Reading a table of maximum zone-centre phonon frequency without LO shift, minimum optical phonon frequency and formation energy for crystals of space group I4/mmm

We calculated the maximum zone-centre phonon frequency without LO shift, minimum optical phonon frequency and formation energy of 14 crystals of space group I4/mmm with PBEsol, running the calculations in the unnamed code. The table gathers the results.

<table>
<tr><th>crystal</th><th>max. phonon at Γ, no LO shift (cm⁻¹)</th><th>min. optical phonon at Γ (cm⁻¹)</th><th>formation energy (eV/atom)</th></tr>
<tr><td>HfMo3N4</td><td>593.29</td><td>-304.7</td><td>-0.6474</td></tr>
<tr><td>ZrW2N3</td><td>625.71</td><td>-104.2</td><td>-0.5917</td></tr>
<tr><td>CaCu2P2</td><td>377.19</td><td>-59.4</td><td>-0.6239</td></tr>
<tr><td>Mo2Pb3O7</td><td>621.91</td><td>-47.7</td><td>-1.4887</td></tr>
<tr><td>Hf8Cr</td><td>188.00</td><td>-46.3</td><td>0.1746</td></tr>
<tr><td>V2Pb3O7</td><td>533.85</td><td>-26.5</td><td>-1.7803</td></tr>
<tr><td>Nb2Au3</td><td>203.80</td><td>62.1</td><td>-0.1664</td></tr>
<tr><td>Ga4Ni</td><td>245.75</td><td>76.9</td><td>-0.1807</td></tr>
<tr><td>W2Ge3</td><td>229.72</td><td>90.5</td><td>0.1389</td></tr>
<tr><td>VSi3</td><td>341.73</td><td>99.7</td><td>0.0034</td></tr>
<tr><td>Ta2CuRh</td><td>208.35</td><td>116.5</td><td>-0.1587</td></tr>
<tr><td>Fe4Pt</td><td>289.31</td><td>118.9</td><td>-0.0205</td></tr>
<tr><td>Al2Ni5Cu</td><td>353.29</td><td>123.7</td><td>-0.4300</td></tr>
<tr><td>Al3In</td><td>254.12</td><td>126.1</td><td>0.1302</td></tr>
</table>

Start by finding the ends of the range. Hf8Cr has the highest formation energy in the table, 0.1746 eV/atom, and V2Pb3O7 has the lowest formation energy, -1.7803 eV/atom. A crystal with a higher maximum zone-centre phonon frequency without LO shift will, more often than not, have a lower formation energy. Al3In and Nb2Au3 run against this tendency. Al3In has the higher maximum zone-centre phonon frequency without LO shift of the two (254.12 cm⁻¹ and 203.80 cm⁻¹), while its formation energy is higher (0.1302 eV/atom and -0.1664 eV/atom). Even with nearly equal maximum zone-centre phonon frequency without LO shift, at 625.71 cm⁻¹ for ZrW2N3 and 621.91 cm⁻¹ for Mo2Pb3O7, the two crystals differ clearly in formation energy, which is -0.5917 eV/atom and -1.4887 eV/atom. Look first for negative entries among the phonon frequencies. Each one stands for an imaginary frequency, which shows that this form of the structure is not stable.